# A table of density of states near the Fermi level, lattice parameter a and density for crystals of space group Im-3m

Let me start with what is in the table: 7 crystals of space group Im-3m and their density of states near the Fermi level, lattice parameter a and density, each value from a SIESTA calculation with LDA.

| crystal | DOS within 0.2 eV of the Fermi level (states/eV per atom) | a (Å) | density (g/cm³) |
|---|---|---|---|
| Ta3W5 | 0.44 | 6.341 | 19.04 |
| Fe4Co3Pt | 1.21 | 5.677 | 10.81 |
| Nb3W5 | 0.43 | 6.350 | 15.53 |
| Ti3W5 | 1.21 | 6.240 | 14.53 |
| Fe4Co3Ni | 1.16 | 5.545 | 8.94 |
| Fe7W | 0.65 | 5.626 | 10.72 |
| V3W5 | 0.50 | 6.122 | 15.52 |

Look at this series, where one element moves down its group and nothing else changes: V3W5 0.50 states/eV per atom, Nb3W5 0.43 states/eV per atom, Ta3W5 0.44 states/eV per atom. The density of states near the Fermi level goes up at some steps and down at others. There's a trend here: go to a higher density and the density of states near the Fermi level tends to be lower. Not every pair fits. With 14.53 g/cm³, Ti3W5 has a higher density than Fe7W (10.72 g/cm³), and still its density of states near the Fermi level of 1.21 states/eV per atom is higher than that of Fe7W, 0.65 states/eV per atom. A pair worth pointing out is Fe4Co3Pt and Fe7W, whose density is nearly equal at 10.81 g/cm³ and 10.72 g/cm³ while their density of states near the Fermi level clearly isn't, at 1.21 states/eV per atom and 0.65 states/eV per atom. Averaging the density of states near the Fermi level over the 3 crystals that contain iron gives 1.01 states/eV per atom. Over the others it gives 0.65 states/eV per atom.

Here the method is LDA, which usually gives slightly smaller volumes than measured and therefore slightly high densities.